### Table of energy above the bulk and mean nearest-neighbour distance for single layers

Calculated energy above the bulk and mean nearest-neighbour distance are given below for 18 single layers. All values were obtained with MACE-MPA-0+D3(BJ) using MACE.

```
crystal      energy above the bulk (J/m²)  mean nearest-neighbour distance (Å)
GeP                                  0.59                               2.3610
ScAlSe3                              0.51                               2.4558
Sn4Se3S5                             0.36                               2.6182
WMoSe4                               0.48                               2.5320
HfCdCl6                              0.18                               2.4902
WSe2                                 0.49                               2.5428
AgI                                  0.26                               2.9095
Cd3HgBr3Cl5                          0.18                               2.7133
HfNCl                                0.37                               2.3160
GaGeTe                               0.25                               2.5126
Bi3SbTe6                             0.49                               3.0558
Sn3Se2S4                             0.37                               2.6050
NaLiNb2Br12                          0.30                               2.5677
ZnCd3Cl8                             0.20                               2.5914
GaSe                                 0.32                               2.4638
Sb2Te2S                              0.52                               2.9014
InBiSe3                              0.37                               2.7999
WS2                                  0.54                               2.4113
```

Within this set, the energy above the bulk and the mean nearest-neighbour distance vary largely independently of each other.